Calculations with MACE-MPA-0, carried out in MACE, gave the surface energy and mean nearest-neighbour distance of 8 films with (100) faces shown in the table.

| crystal | crystal structure | film | surface energy (J/m²) | mean nearest-neighbour distance (Å) |
|---|---|---|---|---|
| FeCl2(100) | rutile | 5.9 Å | 0.0 | 2.381 |
| Sr3Hg2(100) | P4/mbm | 4.6 Å | 0.4 | 3.195 |
| Sr4As2O(100) | I4/mmm | 4.9 Å | 0.6 | 2.731 |
| MgNiF4(100) | Cmmm | 9.9 Å | 0.8 | 1.981 |
| La2AlGa3Ni2(100) | Cmmm | 8.5 Å | 1.1 | 2.583 |
| Hf4N3(100) | I4/mmm | 4.5 Å | 1.6 | 2.187 |
| NbV(100) | Cmmm | 8.0 Å | 2.3 | 2.617 |
| IrRu2(100) | Immm | 9.5 Å | 3.0 | 2.620 |

A comparison of the surface energy with the mean nearest-neighbour distance revealed no systematic connection for these crystals. Of the crystals in the table, IrRu2(100) had the highest surface energy (3.0 J/m²) and FeCl2(100) the lowest surface energy (0.0 J/m²).